Results for sheets that contain sulfur: electron affinity, mean nearest-neighbour distance and minimum direct gap

Using PBE+D3(BJ) in VASP 6.6.1, we computed the electron affinity, mean nearest-neighbour distance and minimum direct gap of 10 sheets that contain sulfur. The table summarizes these results.

<table>
<tr><th>crystal</th><th>form</th><th>electron affinity (eV)</th><th>mean nearest-neighbour distance (Å)</th><th>minimum direct gap (eV)</th></tr>
<tr><td>InS</td><td>turned 180°, S over a hollow</td><td>4.72</td><td>2.53</td><td>1.394</td></tr>
<tr><td>Sb2S2IBr</td><td>single layer</td><td>3.84</td><td>2.66</td><td>1.816</td></tr>
<tr><td>HfS3</td><td>3 layers</td><td>4.84</td><td>2.33</td><td>1.123</td></tr>
<tr><td>ZnPS3</td><td>single layer</td><td>3.73</td><td>2.14</td><td>2.567</td></tr>
<tr><td>Sb4Se5S</td><td>2 layers</td><td>4.24</td><td>2.64</td><td>0.944</td></tr>
<tr><td>As2S3</td><td>single layer</td><td>3.45</td><td>2.28</td><td>2.201</td></tr>
<tr><td>SbAsTe2S</td><td>single layer</td><td>4.01</td><td>2.83</td><td>0.942</td></tr>
<tr><td>PtS2</td><td>parallel, S over S</td><td>4.65</td><td>2.39</td><td>1.493</td></tr>
<tr><td>SiS2</td><td>3 layers</td><td>3.96</td><td>2.15</td><td>2.003</td></tr>
<tr><td>TiS2</td><td>single layer</td><td>6.00</td><td>2.42</td><td>1.060</td></tr>
</table>

We observe an inverse trend between the mean nearest-neighbour distance and the minimum direct gap. Exceptions may occur. Sb2S2IBr and HfS3 run against this trend. Sb2S2IBr has the larger mean nearest-neighbour distance (2.66 Å against 2.33 Å). Yet its minimum direct gap is larger (1.816 eV against 1.123 eV).